**Calculated mean nearest-neighbour distance and formation energy of crystals that contain gallium**

For 8 crystals that contain gallium, the mean nearest-neighbour distance and formation energy were calculated with PBE using VASP, and the results are given below. Unlike the other columns, the mean atomic mass is determined by the composition alone and does not come from the calculations.

```
crystal     structure  mean nearest-neighbour distance (Å)  formation energy (eV/atom)  mean atomic mass (u)
GaInTe2          P2/m                                3.001                       -0.25                109.94
GaAuO2           P3m1                                1.979                       -0.68                 74.67
Ga2BiN3          P3m1                                2.068                        0.07                 65.07
GaCuSi          P-43m                                2.475                        0.09                 53.78
AlGa2InP4        Aem2                                2.407                       -0.42                 50.64
Sc3Ga2InN6         C2                                2.179                       -0.84                 39.43
Al2GaF9        P4/mmm                                1.837                       -3.20                 24.56
Li3AlGa2O6       P31m                                1.811                       -2.07                 23.60
```

Of all entries, GaInTe2 has the largest mean nearest-neighbour distance, at 3.001 Å, and Li3AlGa2O6 the smallest, at 1.811 Å. The mean nearest-neighbour distance and the formation energy largely increase together: the higher the formation energy, the larger the mean nearest-neighbour distance in most cases. One deviation is found for Ga2BiN3 and AlGa2InP4. The formation energy is 0.07 eV/atom for Ga2BiN3 and -0.42 eV/atom for AlGa2InP4, while the mean nearest-neighbour distance is 2.068 Å and 2.407 Å, so the mean nearest-neighbour distance of Ga2BiN3 is smaller despite its higher formation energy.